Density, mean nearest-neighbour distance and lattice parameter c of crystals of space group I-42d that contain tellurium

The table below lists the density, mean nearest-neighbour distance and lattice parameter c of 7 crystals of space group I-42d that contain tellurium, all calculated with MACE-MPA-0+D3(BJ) in MACE.

```json
[
  {"crystal": "AgInTe2", "density (g/cm³)": 5.9, "mean nearest-neighbour distance (Å)": 2.779, "c (Å)": 12.672},
  {"crystal": "LiInTe2", "density (g/cm³)": 5.0, "mean nearest-neighbour distance (Å)": 2.708, "c (Å)": 12.579},
  {"crystal": "GaAgTe2", "density (g/cm³)": 5.9, "mean nearest-neighbour distance (Å)": 2.672, "c (Å)": 11.969},
  {"crystal": "AlAgTe2", "density (g/cm³)": 5.4, "mean nearest-neighbour distance (Å)": 2.665, "c (Å)": 11.933},
  {"crystal": "LiGaTe2", "density (g/cm³)": 4.8, "mean nearest-neighbour distance (Å)": 2.643, "c (Å)": 11.785},
  {"crystal": "LiAlTe2", "density (g/cm³)": 4.2, "mean nearest-neighbour distance (Å)": 2.639, "c (Å)": 11.662},
  {"crystal": "AlCuTe2", "density (g/cm³)": 5.3, "mean nearest-neighbour distance (Å)": 2.584, "c (Å)": 11.957}
]
```

Crystals with a larger lattice parameter c mostly have a higher density as well. With a lattice parameter c of 12.579 Å, LiInTe2 outranks AlAgTe2 at 11.933 Å. Its density, however, comes out lower: 5.0 g/cm³ for LiInTe2 against 5.4 g/cm³ for AlAgTe2. In the series LiAlTe2 4.2 g/cm³, LiGaTe2 4.8 g/cm³, LiInTe2 5.0 g/cm³, only one element changes, moving down a group of the periodic table, and the density rises at every step.